Calculated values of the mean nearest-neighbour distance, formation energy and lattice parameter b are reported for 8 crystals of space group Pmmm. All calculations were performed with VASP at the optB86b-vdW level.

| crystal | mean nearest-neighbour distance (Å) | formation energy (eV/atom) | b (Å) |
|---|---|---|---|
| NiPdPtRu | 2.68 | 0.133 | 3.79 |
| NiCuPdSn | 2.67 | -0.238 | 3.80 |
| MnNiPdPt | 2.65 | -0.204 | 3.82 |
| HfTiSiGe | 2.64 | -0.478 | 4.70 |
| FeNiPdPt | 2.64 | -0.122 | 3.82 |
| CoNiPdPt | 2.61 | -0.009 | 3.79 |
| Ti3TaSi4 | 2.59 | -0.466 | 4.38 |
| VNi4Mo | 2.50 | -0.177 | 3.59 |

A broad inverse correlation between lattice parameter b and formation energy is observed, with a larger lattice parameter b mostly going together with a lower formation energy. One counterexample is found in NiPdPtRu, whose lattice parameter b is larger than that of VNi4Mo (3.79 Å against 3.59 Å) while its formation energy is higher (0.133 eV/atom against -0.177 eV/atom). Among the crystals listed, HfTiSiGe exhibits the largest lattice parameter b, at 4.70 Å, while VNi4Mo exhibits the smallest, at 3.59 Å.